## Change in volume per atom and distance to the site's neighbours in a set of point defects in crystals that contain lithium

The change in volume per atom and distance to the site's neighbours shown for the following 11 point defects in crystals that contain lithium were obtained by calculation, with SevenNet-0+D3(BJ) as the method and SevenNet as the code.

<table>
<tr><th>crystal</th><th>crystal structure</th><th>defect</th><th>change in volume (%)</th><th>mean distance to neighbours (Å)</th></tr>
<tr><td>NaLiNb2O6</td><td>R3</td><td>N-doped, cell of 40 atoms</td><td>0.538</td><td>2.1900</td></tr>
<tr><td>LiNbO3</td><td>R3c</td><td>Zr-doped, cell of 40 atoms</td><td>0.707</td><td>2.1099</td></tr>
<tr><td>LiZnSb</td><td>half-Heusler</td><td>Sn-doped, cell of 24 atoms</td><td>0.185</td><td>2.7066</td></tr>
<tr><td>Li3PS4</td><td>Fmm2</td><td>Ge-doped, −0.75% biaxial strain in the (110) plane, cell of 32 atoms</td><td>1.498</td><td>2.2260</td></tr>
<tr><td>NaLiNbSbO6</td><td>R3</td><td>Ti-doped, cell of 40 atoms</td><td>-0.254</td><td>1.9903</td></tr>
<tr><td>Li2TaNbO6</td><td>R3</td><td>Mo-doped, cell of 40 atoms</td><td>0.047</td><td>1.9909</td></tr>
<tr><td>LiNbCl6</td><td>R-3</td><td>W-doped, cell of 32 atoms</td><td>-1.343</td><td>2.3279</td></tr>
<tr><td>LiScBi2O7</td><td>C2</td><td>7.14% N</td><td>0.555</td><td>2.1599</td></tr>
<tr><td>LiAlO2</td><td>R-3m</td><td>7.69% Cd, +1% biaxial strain in the (0001) plane</td><td>0.782</td><td>2.1735</td></tr>
<tr><td>Li2MnO3</td><td>C2/m</td><td>P-doped, cell of 36 atoms</td><td>2.671</td><td>2.2628</td></tr>
<tr><td>LiTaO3</td><td>R3c</td><td>Hf-doped, cell of 40 atoms</td><td>0.622</td><td>2.0717</td></tr>
</table>

The change in volume per atom ranges from -1.343 % for W-doped LiNbCl6 to 2.671 % for P-doped Li2MnO3. The change in volume per atom does not follow the distance to the site's neighbours in any clear way across this set. Taking only the 5 crystals that contain niobium, the change in volume per atom averages -0.061 %. The remaining crystals average 1.052 %.